This table gives calculated distance to the site's neighbours, change in volume per atom and density of states near the Fermi level for 9 point defects in crystals that contain molybdenum. The method is PBEsol, and the program is the unnamed code.

| crystal | crystal structure | defect | mean distance to neighbours (Å) | change in volume (%) | DOS within 0.4 eV of the Fermi level (states/eV per atom) |
|---|---|---|---|---|---|
| Mo2C | P-31m | Nb-doped, cell of 27 atoms | 2.14 | 0.60 | 0.620 |
| MoN | P6_3/mmc | 25% O | 2.27 | 1.49 | 0.567 |
| W2MoN3 | P-6m2 | Se-doped, +2% biaxial strain in the (0001) plane, cell of 24 atoms | 2.40 | 2.85 | 0.509 |
| MoP | WC type | Mg-doped, cell of 36 atoms | 2.51 | 1.06 | 0.392 |
| WMoSi4 | C2/m | 25% Fe | 2.56 | -1.29 | 0.172 |
| MoP2 | Cmc2_1 | 8.33% Ag | 2.58 | 1.42 | 0.228 |
| WMo5 | P2/m | 16.7% Ta | 2.74 | 0.27 | 0.602 |
| BaMo6S8 | R-3 | 8.33% Bi | 2.90 | 4.68 | 0.395 |
| ZrMo2 | I4_1/amd | Hf-doped, −0.8% biaxial strain in the (001) plane, cell of 24 atoms | 3.14 | -0.14 | 0.617 |

No clear connection between the change in volume per atom and the distance to the site's neighbours appears among these crystals. The change in volume per atom ranges from -1.29 % for WMoSi4 with 25% Fe to 4.68 % for BaMo6S8 with 8.33% Bi.